Surface energy and mean nearest-neighbour distance of films with (0001) faces

We use LAMMPS 22 Jul 2025 with rigid-ion Morse to calculate the surface energy and mean nearest-neighbour distance of 13 films with (0001) faces. The table shows the results.

| crystal | crystal structure | film | surface energy (J/m²) | mean nearest-neighbour distance (Å) |
|---|---|---|---|---|
| CaSnO3(0001) | R-3 | 15.2 Å | 1.0 | 2.0838 |
| TiCoO3(0001) | R-3 | 9.3 Å | 1.0 | 1.9319 |
| Al2O3(0001) | R-3c | 17.5 Å | 2.7 | 1.7822 |
| Sc2O3(0001) | R-3c | 4.8 Å | 1.8 | 1.9878 |
| MgSnO3(0001) | R-3 | 14.1 Å | 1.0 | 2.0090 |
| MgGeO3(0001) | R-3 | 9.2 Å | 1.2 | 1.8827 |
| MgTiO3(0001) | R-3 | 9.4 Å | 2.2 | 1.8451 |
| TiZnO3(0001) | R-3 | 13.8 Å | 1.0 | 1.9241 |
| SiO2(0001) | P3_221 | 5.4 Å | 2.7 | 1.5123 |
| MgSiO3(0001) | R-3 | 9.2 Å | 1.5 | 1.7890 |
| Gd2O3(0001) | P-3m1 | 11.9 Å | 0.6 | 2.3145 |
| ZnSnO3(0001) | R-3 | 18.7 Å | 0.9 | 2.0008 |
| MgO(0001) | P6_3/mmc | 10.6 Å | 0.9 | 2.0246 |

Crystals with a larger mean nearest-neighbour distance tend to have a lower surface energy. CaSnO3(0001) does not follow this trend. Its mean nearest-neighbour distance is larger than that of ZnSnO3(0001) (2.0838 Å against 2.0008 Å), but its surface energy is higher (1.0 J/m² against 0.9 J/m²). Likewise, Sc2O3(0001) does not follow the tendency when we compare it with MgGeO3(0001). Its mean nearest-neighbour distance is larger, 1.9878 Å against 1.8827 Å, but its surface energy is higher, 1.8 J/m² against 1.2 J/m². Of all the crystals here, Gd2O3(0001) shows the largest mean nearest-neighbour distance, at 2.3145 Å, while SiO2(0001) shows the smallest mean nearest-neighbour distance, at 1.5123 Å.